### Results for tungsten-doped crystals, change in volume per atom and distance to the site's neighbours

The table below lists the change in volume per atom and distance to the site's neighbours of 14 tungsten-doped crystals, all calculated with PBEsol in GPAW.

```
crystal     crystal structure                                                              defect  change in volume (%)  mean distance to neighbours (Å)
Li                        hcp                                           W-doped, cell of 48 atoms                 -3.52                           2.8594
Zr3Hf                P6_3/mmc                                           W-doped, cell of 24 atoms                 -1.57                           3.0785
NbAl5                    R-3c                                           W-doped, cell of 36 atoms                 -0.97                           2.8018
TiTaAl6                P4/mmm                                           W-doped, cell of 32 atoms                 -0.84                           2.8014
TaNb3As2P2                 Cm                                           W-doped, cell of 24 atoms                 -0.84                           2.5290
ZrTa2C3                 P-3m1                                           W-doped, cell of 24 atoms                 -0.67                           2.2110
NbMoB4                 P6/mmm                                           W-doped, cell of 24 atoms                 -0.56                           2.4034
TiAl6Mo                P4/mmm  W-doped, −1.2% biaxial strain in the (001) plane, cell of 32 atoms                 -0.50                           2.7611
NbAs                   I4_1md                                           W-doped, cell of 36 atoms                 -0.49                           2.5820
Nb                        bcc                                           W-doped, cell of 32 atoms                 -0.38                           2.7966
MoC                   WC type                                           W-doped, cell of 36 atoms                  0.09                           2.1778
Cu                        fcc                                           W-doped, cell of 27 atoms                  2.05                           2.5647
ZrCo2             cubic Laves                                           W-doped, cell of 24 atoms                  2.60                           2.4353
Cu2ZnSnS4               I-42m                                           W-doped, cell of 32 atoms                  2.69                           2.2711
```

- The distance to the site's neighbours and the change in volume per atom broadly run against each other here: where the first is larger, the second is usually smaller.
- The trend breaks for W-doped Cu relative to W-doped ZrTa2C3, where a larger distance to the site's neighbours (2.5647 Å rather than 2.2110 Å) comes with a change in volume per atom that is larger, namely 2.05 % rather than -0.67 %.
- W-doped Nb versus W-doped TaNb3As2P2 breaks the pattern too. Although W-doped Nb is the one with the larger distance to the site's neighbours (2.7966 Å, where W-doped TaNb3As2P2 has 2.5290 Å), its change in volume per atom is larger, with -0.38 % for W-doped Nb compared with -0.84 % for W-doped TaNb3As2P2.
- W-doped TaNb3As2P2 and W-doped Cu are close in distance to the site's neighbours (2.5290 Å compared with 2.5647 Å) while their change in volume per atom values, -0.84 % and 2.05 %, are well apart.